The following table reports calculated mean nearest-neighbour distance and formation energy for 18 crystals that contain gold, obtained with PET-OMat-S in UPET.

```
crystal       structure  mean nearest-neighbour distance (Å)  formation energy (eV/atom)
Fe4Co2AgAu         Pmmm                                 2.48                        0.15
AgAuSn6Bi2           P2                                 2.92                        0.01
Au4Pt              R-3m                                 2.88                        0.00
GaIn2AuSb4          R3m                                 2.74                       -0.04
AuPd2         CdI2 type                                 2.80                       -0.05
Cu3AuSn4           C2/m                                 2.64                       -0.07
NiCuAu2Sn2         Immm                                 2.70                       -0.12
In2Au3Pd2Si3       P2/m                                 2.61                       -0.15
In6Ni4CuAu         Immm                                 2.64                       -0.15
Ti4ZnAu            C2/m                                 2.81                       -0.28
LiAu2            P6/mmm                                 2.74                       -0.35
AuPdSn2           P-3m1                                 2.79                       -0.36
ScAlCdAu          F-43m                                 2.92                       -0.39
GaAuS2             R-3m                                 2.35                       -0.40
MgAuPd2        P4_2/mmc                                 2.74                       -0.49
LiAuI2              R3m                                 2.80                       -0.69
AlAuS2         P6_3/mmc                                 2.34                       -0.73
ThErAu2            Pmma                                 3.03                       -0.77
```

Within this set, the formation energy and the mean nearest-neighbour distance show no clear relation to each other. With a formation energy of 0.15 eV/atom, Fe4Co2AgAu stands at the upper end of the range, while ThErAu2, at -0.77 eV/atom, marks the lower end.